Listed here are 15 crystals that contain cadmium with their minimum direct gaps, as calculated with RPBE in GPAW 26.7.0. The structures used here had been relaxed beforehand with PBEsol, not with the method of the calculations themselves. Mean atomic masses are taken from the formula of each crystal. They are not calculated results.

```
crystal            minimum direct gap (eV)  mean atomic mass (u)
Mn4ZnCdO8 (F222)                       1.0                    38
ZnCdSi2S6 (R3)                         1.7                    43
CdAgPO4 (Cmcm)                         1.9                    45
Zn3CdSn2O8 (Imm2)                      0.8                    48
CdSnO3 (R32)                           0.8                    56
CdSnO3 (R3c)                           0.8                    56
Mg3Cd3Se2S4 (Cm)                       0.8                    58
CdZnS2 (R3m)                           1.6                    60
Zn4CdSe4S (Imm2)                       1.5                    72
ZnCd3Se4 (Cm)                          0.9                    90
ZnCdTeSe (R3m)                         0.9                    96
ZnCdHg4S6 (Cm)                         0.3                    98
Cd2Hg2SeS3 (Cm)                        0.3                   100
Cd4HgTe5 (I-4)                         0.6                   129
HgCdTe2 (P-4m2)                        0.2                   142
```

A higher mean atomic mass mostly goes with a smaller minimum direct gap in this table. Compare Zn4CdSe4S and Zn3CdSn2O8. Although the mean atomic mass of Zn4CdSe4S (72 u) is higher than that of Zn3CdSn2O8 (48 u), the minimum direct gap of Zn4CdSe4S (1.5 eV) is larger than that of Zn3CdSn2O8 (0.8 eV). Averaged over the 4 crystals that contain mercury, the minimum direct gap comes to 0.3 eV, against 1.2 eV for the rest. The largest minimum direct gap in the table belongs to CdAgPO4 (1.9 eV), the smallest to HgCdTe2 (0.2 eV).